For 8 crystals that contain zirconium, the basal-plane product of resistivity and mean free path and formation energy given here were computed with r2SCAN, using the unnamed plane-wave code.

```
crystal           basal-plane product of resistivity and mean free path (×10⁻¹⁶ Ω m²)  formation energy (eV/atom)
ZrTi2N3 (I4/mmm)                                                                6.189                       −1.89
Zr2TiZn (P4/mmm)                                                                9.038                       −0.12
ZrHfAlN3 (I4mm)                                                                10.027                       −1.59
Zr2Mo2CN (I-4m2)                                                               11.780                       −0.53
MgZr2Ti (P4/mmm)                                                               13.023                        0.00
ZrHf2C3 (P-3m1)                                                                28.779                       −1.11
Zr2TiC3 (P-3m1)                                                                29.247                       −1.00
Zr2HfC3 (I4/mmm)                                                               35.296                       −1.09
```

No consistent pattern links the basal-plane product of resistivity and mean free path to the formation energy among these crystals.